**Crystals that contain tellurium, computed formation energy and Young's modulus**

For 13 crystals that contain tellurium, formation energy and Young's modulus were computed. The method was PBE+D3(BJ), and the program was SIESTA. The table shows the results. Limitation: the calculations do not establish that each crystal can be made. Some are purely hypothetical.

```
crystal          structure  formation energy (eV/atom)  Young's modulus (GPa)
Ga2TeSe              P-6m2                     −0.4303                   50.6
Zn3Hg3Te2Se3S         P31m                     −0.3323                   44.1
MgTe           zinc blende                     −0.7976                   30.1
MgZnCd2Te4             I-4                     −0.3983                   31.6
Na2Cd3Te4            P-43m                     −0.4375                    6.5
MgZnCdHgTe4            I-4                     −0.3581                   28.8
Cd2TeSe               P3m1                     −0.3408                   29.0
Mg3Ag2Te4            P-43m                     −0.4632                   24.0
Ga2TeSe              P-3m1                     −0.4236                   48.0
MgZnHg2Te4             I-4                     −0.3190                   32.8
Cd2TeSe                R3m                     −0.3424                   32.3
BaLiTeF             P4/nmm                     −2.4921                   63.0
MgZn3Te2S2            P3m1                     −0.6746                   52.2
```

Sorting by Young's modulus gives no clear order in the formation energy. For the 5 crystals that contain cadmium, the Young's modulus averages 25.6 GPa. For the remaining crystals it averages 43.1 GPa. BaLiTeF has the highest Young's modulus in the table, 63.0 GPa. The lowest Young's modulus belongs to Na2Cd3Te4, with 6.5 GPa.